### Calculated formation energy, lattice parameter a and minimum direct gap of crystals of space group P-4m2 that contain nitrogen

Below are the formation energy, lattice parameter a and minimum direct gap of 6 crystals of space group P-4m2 that contain nitrogen, each obtained from a PBE calculation in GPAW.

| crystal | formation energy (eV/atom) | a (Å) | minimum direct gap (eV) |
|---|---|---|---|
| ZrHfN2F2 | -2.2796 | 3.664 | 3.6 |
| ScInN2 | -0.7401 | 3.529 | 1.8 |
| YGaN2 | -0.7624 | 3.513 | 1.7 |
| InBN2 | 0.0834 | 2.942 | 0.7 |
| B2PN | -0.2706 | 2.906 | 0.5 |
| GaInN2 | -0.1017 | 3.393 | 0.2 |

In most cases, the lattice parameter a is larger where the minimum direct gap is larger. InBN2 has a larger minimum direct gap than GaInN2 (0.7 eV against 0.2 eV). Its lattice parameter a is nevertheless smaller: 2.942 Å against 3.393 Å. Of all entries, ZrHfN2F2 shows the largest lattice parameter a (3.664 Å) and B2PN the smallest lattice parameter a (2.906 Å).